Here we compare ionisation energy, band gap and electron affinity for 11 films that contain magnesium. The values come from calculations with HSE06, run in VASP. All structures come from an earlier relaxation with PBE.

```
crystal,crystal structure,film,ionisation energy (eV),band gap (eV),electron affinity (eV)
Mg2Sn2SbAs3(11-20),–,"9 Å, Sb at the surface",5.37,0.928,4.4
MgHg2Te2Se(100),I-4m2,9.2 Å,5.82,1.551,4.3
MgSiP2(010),Pna2_1,8.1 Å,6.10,2.319,3.8
Mg2ZnCdO4(11-20),P3m1,8.4 Å,6.67,2.977,3.7
MgZn2O3(110),Cmc2_1,9.7 Å,6.87,3.471,3.4
MgCdTe2(11-20),R3m,7.0 Å,6.00,2.624,3.4
Mg2SeS(11-20),P3m1,8.3 Å,6.98,3.952,3.0
Mg5Se2S3(11-20),R3m,6.2 Å,6.70,3.831,2.9
Mg2ZnO3(001),Immm,13.6 Å,5.46,2.847,2.6
SrMgTeSe(11-20),R3m,4.3 Å,5.28,2.857,2.4
MgO(10-10),P6_3/mmc,15.2 Å,6.38,4.521,1.9
```

In most cases, the ionisation energy is higher when the band gap is larger. This is a tendency, not a law. Take SrMgTeSe(11-20) and MgHg2Te2Se(100). SrMgTeSe(11-20) has the larger band gap, 2.857 eV against 1.551 eV. But its ionisation energy is lower, 5.28 eV against 5.82 eV. Compare the two ends. Mg2SeS(11-20) shows the highest ionisation energy, 6.98 eV. SrMgTeSe(11-20) shows the lowest ionisation energy, 5.28 eV.